Below are 11 crystals of space group Fm-3m. The columns give their band gaps. These values come from WC calculations in FLEUR MaX-R8.1. Before these calculations, the structures had been relaxed with r2SCAN. The mean atomic mass is not a calculated result. It follows from the formula.

```
crystal,band gap (eV),mean atomic mass (u)
WMo3,0.0,117.92
TiPd7,0.0,99.10
HfTaIr6,0.0,189.09
Co7Pt,0.0,75.95
Ge3Sn,0.0,84.15
Mg2ZrSnO6,1.0,35.45
MgWPb2O6,2.4,71.85
Sr2ZrHfO6,3.5,54.09
Ca2ZrSnO6,3.7,38.61
Sr2ZrSnO6,4.1,48.12
K2CaMgF6,6.8,25.66
```

The series Mg2ZrSnO6 1.0 eV, Ca2ZrSnO6 3.7 eV, Sr2ZrSnO6 4.1 eV replaces one element by the next in its group. Each step raises the band gap. The band gap mostly falls as the mean atomic mass grows. A few crystals may break this pattern. Compare Sr2ZrHfO6 with Mg2ZrSnO6. The mean atomic mass is higher for Sr2ZrHfO6, at 54.09 u against 35.45 u. The band gap of Sr2ZrHfO6, 3.5 eV, is nevertheless larger than that of Mg2ZrSnO6, 1.0 eV.